All values in the following table come from PBE calculations in VASP 6.6.1 and give the electron affinity, band gap and mean nearest-neighbour distance of 6 films with (111) faces that contain fluorine.

```
crystal	crystal structure	film	electron affinity (eV)	band gap (eV)	mean nearest-neighbour distance (Å)
Si3F(111)	–	10 Å, H-capped, F at the surface	5.747	0.917	1.995
CdF2(111)	fluorite	15.9 Å	5.283	2.980	2.379
PbF2(111)	fluorite	3.5 Å	3.275	3.569	2.581
Ca2BrF3(111)	–	13 Å, Br at the surface	3.199	4.312	2.469
Ca2ClF3(111)	–	13 Å, Cl at the surface	3.040	5.524	2.445
CaF2(111)	fluorite	12.7 Å	1.421	6.627	2.381
```

Of all the crystals in the table, CaF2(111) has the largest band gap at 6.627 eV, while Si3F(111) has the smallest at 0.917 eV. The ordering by electron affinity and the ordering by band gap are mirror images of each other across the whole table. If we separate out the 3 crystals that contain calcium, their mean band gap is 5.488 eV, against 2.489 eV for the remainder of the table.